The table collects calculated band gaps for 10 crystals that contain cadmium. The method was optB88-vdW, and the program CP2K 2026.2. All structures had first been relaxed with r2SCAN, and the calculations were then done on them. The column for mean atomic mass is included for comparison. It is fixed by the formula rather than obtained from the calculations.

| crystal | band gap (eV) | mean atomic mass (u) |
|---|---|---|
| CdPtSi (half-Heusler) | 0.0 | 111.86 |
| LiCdAuSn (F-43m) | 0.0 | 108.76 |
| NbCd (Pmma) | 0.0 | 102.66 |
| CdSnAs2 (R-3m) | 0.0 | 95.24 |
| ZnCdO2 (Pmn2_1) | 0.2 | 52.45 |
| Ba2CdN2 (I4/mmm) | 0.4 | 83.02 |
| ZnCdSe2 (P3m1) | 0.6 | 83.93 |
| Zn3CdSe4 (P-43m) | 0.9 | 78.05 |
| CdZnS2 (Pmn2_1) | 1.4 | 60.48 |
| Mg6ZnCdS8 (P-1) | 1.6 | 36.26 |

On the whole, the mean atomic mass is lower where the band gap is larger, though the tendency is not without exceptions. Not every pair fits, however. For ZnCdSe2 and ZnCdO2 the band gap is 0.6 eV and 0.2 eV, and the mean atomic mass is 83.93 u and 52.45 u, so the larger band gap here goes with the higher mean atomic mass. The 5 crystals that contain zinc have a mean band gap of 0.9 eV, the others one of 0.1 eV.